Listed below are 12 films that contain gallium with their mean nearest-neighbour distance and surface energy. The values were calculated in UPET at the PET-OMAD-S level.

| crystal | crystal structure | film | mean nearest-neighbour distance (Å) | surface energy (J/m²) |
|---|---|---|---|---|
| GaBi(110) | zinc blende | 6.7 Å | 2.73 | 0.357 |
| AlGa2P3(100) | Imm2 | 3.9 Å | 2.29 | 0.767 |
| Ga3SbAsP(010) | Imm2 | 6.1 Å | 2.43 | 0.645 |
| Al2GaP3(11-20) | P3m1 | 9.6 Å | 2.34 | 0.975 |
| AlGa3AsP3(11-20) | R3m | 9.7 Å | 2.35 | 0.832 |
| GaBP2(11-20) | P3m1 | 5.2 Å | 2.02 | 0.813 |
| GaSbP6(11-20) | R3m | 18.2 Å | 2.30 | 0.383 |
| GaP(110) | zinc blende | 3.8 Å | 2.28 | 0.726 |
| Ga2In2SbAs3(010) | Cm | 8.5 Å | 2.52 | 0.480 |
| HfGa2(001) | I4_1/amd | 6.3 Å | 2.79 | 1.374 |
| Ga4C3(11-20) | R-3m | 8.4 Å | 1.98 | 1.496 |
| CaGaPt(010) | Pnma | 4.4 Å | 2.58 | 0.852 |

No crystal in the table had a mean nearest-neighbour distance above that of HfGa2(001), which was 2.79 Å, or below that of Ga4C3(11-20), which was 1.98 Å. Sorting the crystals by mean nearest-neighbour distance did not bring the surface energies into any clear order.